For 10 crystals that contain phosphorus I calculated the mean nearest-neighbour distance and effective hole mass with PW91, using SIESTA, and collected the results in the table below.

| crystal | structure | mean nearest-neighbour distance (Å) | hole mass (mₑ) |
|---|---|---|---|
| Rb2Ti2Au2PN3 | Fmm2 | 2.175 | 0.65 |
| GaAlP2 | R3m | 2.396 | 0.25 |
| AlP | zinc blende | 2.396 | 0.34 |
| Al3AsP2 | Imm2 | 2.411 | 0.30 |
| Ga2InP3 | Cmc2_1 | 2.426 | 0.19 |
| Ga2AsP | P-4m2 | 2.443 | 0.11 |
| GaInP2 | R3m | 2.450 | 0.13 |
| Ga4As3P | Cm | 2.450 | 0.07 |
| InP | zinc blende | 2.591 | 0.10 |
| Mg3P2 | P-3m1 | 2.617 | 0.29 |

In this set, Mg3P2 has the largest mean nearest-neighbour distance, 2.617 Å, and Rb2Ti2Au2PN3 the smallest, 2.175 Å. As a rough rule, crystals with a larger mean nearest-neighbour distance here tend to have a smaller effective hole mass, though not in every case. For Mg3P2 and Ga2AsP, the mean nearest-neighbour distance is 2.617 Å and 2.443 Å, and the effective hole mass is 0.29 mₑ and 0.11 mₑ. Here the crystal with the larger mean nearest-neighbour distance has the larger effective hole mass, against the tendency.